For 13 films with (100) faces, the table gives the mean nearest-neighbour distance and surface energy as calculated with SevenNet-l3i5 in SevenNet 0.13.0.

```
crystal	crystal structure	film	mean nearest-neighbour distance (Å)	surface energy (J/m²)
TlS(100)	I4/mcm	7.7 Å	2.744	0.106
TiFeSb4(100)	I422	10.0 Å	2.649	0.244
NaCuSe(100)	P4/nmm	6.0 Å	2.570	0.281
TaVO4(100)	I-4m2	3.9 Å	1.916	0.649
Sr2TiSnO6(100)	P4/mbm	5.7 Å	2.033	0.823
La2AlGaO6(100)	I4/m	5.4 Å	1.965	0.875
LiFeAs(100)	P4/nmm	5.7 Å	2.470	0.953
Ti2O3(100)	Pnma	15.6 Å	2.012	1.323
TiSi(100)	Cmmm	10.9 Å	2.632	1.405
GdPdRuSi2(100)	I-4m2	4.1 Å	2.459	1.465
NiPtSi2(100)	Pmn2_1	7.0 Å	2.314	1.489
MoAs(100)	Pnma	9.1 Å	2.514	1.819
AlCo2Ni(100)	I4/mmm	7.0 Å	2.451	2.101
```

At the top of the range of surface energy is AlCo2Ni(100) with 2.101 J/m². At the bottom is TlS(100) with 0.106 J/m². Sorting by mean nearest-neighbour distance does not bring the surface energy into any recognisable order for this set.